Calculated Fermi velocity, density of states near the Fermi level and mean nearest-neighbour distance of crystals of three elements

Calculated values of the Fermi velocity, density of states near the Fermi level and mean nearest-neighbour distance are reported for 13 crystals of three elements. VASP 6.6.1 was used throughout, with r2SCAN as the method. The mean atomic mass is included for reference and is derived from the chemical formula rather than from the calculations.

| crystal | structure | mean atomic mass (u) | mean Fermi velocity (×10⁵ m/s) | DOS within 0.2 eV of the Fermi level (states/eV per atom) | mean nearest-neighbour distance (Å) |
|---|---|---|---|---|---|
| MgGaCu2 | I-4m2 | 55.28 | 9.140 | 0.288 | 2.67 |
| HfWC2 | P-6m2 | 96.59 | 7.372 | 0.304 | 2.14 |
| MgZnNi2 | Heusler | 51.77 | 4.496 | 0.569 | 2.53 |
| ZnAgH2 | P4/mmm | 43.82 | 11.482 | 0.157 | 1.91 |
| TiCoN2 | P3m1 | 33.70 | 2.974 | 0.463 | 1.91 |
| TaRu2Sn | Heusler | 125.45 | 2.030 | 1.159 | 2.75 |
| ZrMoSi2 | Pmm2 | 60.84 | 5.499 | 0.454 | 2.62 |
| ZrSiGe2 | P-4m2 | 66.14 | 3.113 | 0.372 | 2.49 |
| TiCu2W | P4mm | 89.70 | 2.297 | 1.076 | 2.59 |
| LiCd2Pt | Heusler | 106.71 | 10.799 | 0.309 | 2.82 |
| TiAlN2 | P4/mmm | 25.72 | 6.557 | 0.260 | 2.07 |
| HfW2N | Cmmm | 140.04 | 3.647 | 0.653 | 2.15 |
| Nb2CuRu | P4/mmm | 87.61 | 3.222 | 0.743 | 2.72 |

On the whole, crystals with a higher Fermi velocity are found to have a lower density of states near the Fermi level. This tendency does not hold for MgZnNi2 and ZrSiGe2. Although MgZnNi2 has the higher Fermi velocity of the two (4.496 ×10⁵ m/s against 3.113 ×10⁵ m/s), its density of states near the Fermi level, 0.569 states/eV per atom, is higher than that of ZrSiGe2, 0.372 states/eV per atom.